# Calculated density of states near the Fermi level and work function for single layers

For this part of the report, 13 single layers were calculated with PBE in CP2K, and their density of states near the Fermi level and work function are given in the table. Before these calculations, all structures had been relaxed with PBE+D3(BJ).

```
crystal	DOS within 0.2 eV of the Fermi level (states/eV per atom)	work function (eV)
WMoTe4	0.190	4.32
AlPd4RuI2	0.841	4.61
IrTe2	0.911	4.75
ZrHf2Te3Se3	0.173	4.92
Zr4Te6SeS	0.230	4.94
TaWSe4	0.555	5.25
TaMoSe4	0.598	5.39
TaSnSe4	0.273	5.40
TaBiSe4	0.272	5.50
NbSe2	0.868	5.52
Nb2NiS5	0.219	5.54
NbSnS4	0.455	5.78
HfSnSe4	0.198	5.95
```

The highest density of states near the Fermi level in the table was found for IrTe2, at 0.911 states/eV per atom, while the lowest density of states near the Fermi level was that of ZrHf2Te3Se3, at 0.173 states/eV per atom. No clear relation between work function and density of states near the Fermi level could be seen in this table. NbSe2 (5.52 eV) and Nb2NiS5 (5.54 eV) were nearly matched in work function, but not in density of states near the Fermi level, where NbSe2 had 0.868 states/eV per atom and Nb2NiS5 had 0.219 states/eV per atom.